The values below are calculated, not measured. They give the lattice parameter a, minimum direct gap and density of 11 crystals of space group Fm-3m that contain oxygen, from r2SCAN runs in GPAW. The mean atomic mass needs no calculation. The formula fixes it.

| crystal | a (Å) | mean atomic mass (u) | minimum direct gap (eV) | density (g/cm³) |
|---|---|---|---|---|
| V2CdO6 | 7.41 | 34.48 | 0.276 | 5.06 |
| CaV2O6 | 7.42 | 26.44 | 0.199 | 3.87 |
| MgCd2TeO6 | 7.74 | 47.27 | 0.753 | 6.77 |
| Sr2HfTiO6 | 8.03 | 49.76 | 2.999 | 6.38 |
| Mg2ZrSnO6 | 8.04 | 35.45 | 1.724 | 4.53 |
| Ca2ZrSnO6 | 8.11 | 38.61 | 4.618 | 4.81 |
| Sr2HfSnO6 | 8.17 | 56.84 | 4.888 | 6.92 |
| Sr2ZrSnO6 | 8.19 | 48.12 | 5.002 | 5.82 |
| Ba2ZrSnO6 | 8.33 | 58.06 | 4.814 | 6.67 |
| Ba2LuNbO6 | 8.39 | 63.85 | 3.529 | 7.18 |
| Ba2CaMoO6 | 8.40 | 50.67 | 2.519 | 5.67 |

- Ba2CaMoO6 has the largest lattice parameter a in the table, 8.40 Å. V2CdO6 has the smallest, 7.41 Å.
- In most cases, a crystal with a larger lattice parameter a also has a higher mean atomic mass. This is a tendency, not a law.
- Among the departures from this tendency is Mg2ZrSnO6. Its lattice parameter a of 8.04 Å exceeds the 7.74 Å of MgCd2TeO6, whereas its mean atomic mass (35.45 u) is lower than the 47.27 u found for MgCd2TeO6.
- The same happens with Ca2ZrSnO6 and Sr2HfTiO6. Here Ca2ZrSnO6 has the larger lattice parameter a (8.11 Å, while Sr2HfTiO6 has 8.03 Å). Still, Ca2ZrSnO6 has the lower mean atomic mass: 38.61 u against 49.76 u.